## Point defects in crystals that contain phosphorus: outward shift of the neighbours, defect formation energy and maximum shift of a host atom

The table below lists the outward shift of the neighbours, defect formation energy and maximum shift of a host atom of 9 point defects in crystals that contain phosphorus, calculated with PET-OMat-S+D3(BJ) in UPET.

```
crystal	crystal structure	defect	mean outward shift of neighbours (Å)	defect formation energy (eV)	max. shift of a host atom (Å)
GaAlP2	Cm	Al-on-Ga antisite (site 2 of 2), cell of 32 atoms	0.0	-0.35	0.01
Al3As2P	P3m1	As-on-P antisite, cell of 24 atoms	0.1	0.30	0.07
Ga2AsP	R3m	As-on-Ga antisite (next to 3 As and 1 P), cell of 28 atoms	0.1	2.22	0.15
In2SbP	P3m1	Sb-on-P antisite, cell of 36 atoms	0.2	0.11	0.24
AlGa2In3As3P3	P31m	In-on-P antisite, cell of 36 atoms	0.2	2.26	0.30
AlGa3AsP3	R3m	P vacancy (site 2 of 3), cell of 31 atoms	-0.1	3.23	0.33
Al2GaIn2P5	Cm	P vacancy (next to 2 Al and 2 Ga), cell of 29 atoms	-0.1	3.66	0.35
AlInSbP	R3m	P vacancy, cell of 27 atoms	-0.3	2.54	0.54
Al5GaSb4P2	Cm	Sb vacancy (site 2 of 4), cell of 35 atoms	-0.4	2.47	0.78
```

Ordering the crystals by outward shift of the neighbours shows that the maximum shift of a host atom mostly runs the other way. Those with a larger outward shift of the neighbours usually have a smaller maximum shift of a host atom. The trend does not hold for all pairs. The outward shift of the neighbours of the In-on-P antisite in AlGa2In3As3P3 is larger than that of the Al-on-Ga antisite in GaAlP2 (0.2 Å against 0.0 Å), but its maximum shift of a host atom is larger (0.30 Å against 0.01 Å). Another case of this kind concerns the Sb-on-P antisite in In2SbP and the As-on-P antisite in Al3As2P. The outward shift of the neighbours of the Sb-on-P antisite in In2SbP, at 0.2 Å, is larger than the 0.1 Å found for the As-on-P antisite in Al3As2P. Nevertheless, its maximum shift of a host atom is larger, with 0.24 Å compared with 0.07 Å. Taken as a group, the 3 crystals that contain antimony have a mean outward shift of the neighbours of −0.2 Å, against 0.0 Å for the rest of the table.